**Band gaps for a set of crystals of three elements**

Using VASP with PBE+D3(BJ)+U, the band gaps were calculated for 10 crystals of three elements, and the table below gives the values. The crystal structures had been relaxed beforehand with PBEsol. The mean atomic mass follows from the chemical formula alone and is not a result of the calculations.

```
crystal,structure,band gap (eV),mean atomic mass (u)
EuIn2As2,P6_3/mmc,0.0,106.29
Nd2TeS2,P-3m1,1.6,96.04
La2TeS2,P-3m1,1.9,93.91
Lu2SeO2,P-3m1,2.1,92.18
EuZn2As2,P-3m1,0.0,86.51
Nd2SeO2,P-3m1,1.9,79.89
La2SeO2,P-3m1,2.5,77.76
LaCeCl6,P-6,3.5,61.47
MgZnO2,Pmc2_1,2.6,30.42
MgZnO2,R3m,2.4,30.42
```

A mean band gap of 2.6 eV is found for the 3 crystals that contain lanthanum, compared with 1.5 eV for the others. In most cases, a crystal with a higher mean atomic mass has a smaller band gap. Compared with EuZn2As2, La2TeS2 has the higher mean atomic mass (93.91 u against 86.51 u). Even so, its band gap is larger: 1.9 eV against 0.0 eV.